The calculations used r2SCAN as implemented in VASP 6.6.1. They were carried out for 6 crystals of space group Pmn2_1 that contain oxygen. The table gives the resulting net spin moment per atom and band gap on the k-point mesh. Each crystal structure was first relaxed with PBE+U. The present values were calculated afterwards. Gaps under 0.1 eV are given as zero. The mean atomic mass was taken from the formula. The calculations do not affect it.

```
crystal,net moment per atom (μB),mean atomic mass (u),gap on the k-point mesh (eV)
Cr2TlO5,0.000,48.5,0.15
MnB4O7,0.417,17.5,3.98
RbNbV3O9,0.214,33.9,0.37
CsTi3VO9,0.000,33.7,1.64
NaYCr2O6,0.400,31.2,0.13
SrCr2O4,0.000,36.5,2.66
```

RbNbV3O9 and CsTi3VO9 are close in mean atomic mass, with 33.9 u and 33.7 u. They are far apart in net spin moment per atom, with 0.214 μB and 0.000 μB. The table shows a tendency. A higher mean atomic mass usually comes with a smaller net spin moment per atom. RbNbV3O9 does not fit this pattern when set beside CsTi3VO9. Its mean atomic mass is higher, 33.9 u against 33.7 u. Its net spin moment per atom is larger, 0.214 μB against 0.000 μB.